The surface energy, work function and density of states near the Fermi level reported here for 15 films with (100) faces are calculated values. They were obtained with GPAW, using PBEsol.

| crystal | crystal structure | film | surface energy (J/m²) | work function (eV) | DOS within 0.2 eV of the Fermi level (states/eV per atom) |
|---|---|---|---|---|---|
| PtPb4(100) | P4/nbm | 6.7 Å | 0.39 | 3.67 | 0.35 |
| Sn(100) | I4_1/amd | 17.5 Å | 0.56 | 4.10 | 0.53 |
| ScBSe3(100) | I-4m2 | 5.4 Å | 0.82 | 4.83 | 0.50 |
| RbZrFeAs2(100) | I-4m2 | 4.2 Å | 0.84 | 3.41 | 0.47 |
| Al6Ga(100) | C2/m | 14.1 Å | 1.04 | 4.03 | 0.42 |
| AlCuAg(100) | C2/m | 19.7 Å | 1.25 | 4.63 | 0.31 |
| NbWO4(100) | P-42_1m | 4.9 Å | 1.54 | 4.61 | 0.45 |
| Al3NiPtRh(100) | Amm2 | 6.3 Å | 1.54 | 4.93 | 0.42 |
| ZrAg(100) | P4/nmm | 3.4 Å | 1.77 | 3.58 | 1.16 |
| Al2CoNi(100) | Pmma | 6.1 Å | 1.99 | 4.94 | 0.60 |
| ZrCuSi2(100) | P4/nmm | 7.3 Å | 2.13 | 4.39 | 0.57 |
| RhGe(100) | Pnma | 11.3 Å | 2.25 | 4.65 | 0.60 |
| HfTiN(100) | Pmn2_1 | 9.4 Å | 2.73 | 3.29 | 0.79 |
| TaNb(100) | P2_1/m | 11.2 Å | 2.79 | 4.02 | 1.28 |
| Co2C(100) | Pnnm | 6.4 Å | 2.82 | 4.84 | 1.38 |

Of the crystals listed, Co2C(100) has the highest surface energy (2.82 J/m²) and PtPb4(100) the lowest surface energy (0.39 J/m²). In general, a higher density of states near the Fermi level is accompanied by a higher surface energy. One deviation from the trend is found when Sn(100) is compared with Al3NiPtRh(100): with a higher density of states near the Fermi level (0.53 states/eV per atom against 0.42 states/eV per atom), Sn(100) nevertheless has a surface energy that is lower (0.56 J/m² against 1.54 J/m²). Another deviation is observed for ScBSe3(100) and AlCuAg(100). The higher density of states near the Fermi level is obtained for ScBSe3(100) (0.50 states/eV per atom, against 0.31 states/eV per atom for AlCuAg(100)), but the surface energy of ScBSe3(100), 0.82 J/m², is lower than the value of 1.25 J/m² obtained for AlCuAg(100).